Calculated values of Poisson's ratio and Young's modulus are given below for 6 crystals of the NiAs type that contain aluminium. All were obtained with MACE-MPA-0 in MACE 0.3.16.

| crystal | Poisson's ratio | Young's modulus (GPa) |
|---|---|---|
| AlSb | 0.356 | 44.38 |
| AlAs | 0.313 | 91.33 |
| TiAl | 0.309 | 134.72 |
| AlCu | 0.307 | 138.80 |
| AlRu | 0.321 | 187.34 |
| AlN | 0.170 | 542.85 |

Of the crystals listed, AlN has the highest Young's modulus, at 542.85 GPa, and AlSb the lowest, at 44.38 GPa. Crystals with a higher Poisson's ratio tend to have a lower Young's modulus, though not without exceptions. An exception is seen for AlRu and TiAl: AlRu has the higher Poisson's ratio of the two (0.321 against 0.309), yet its Young's modulus is higher (187.34 GPa against 134.72 GPa).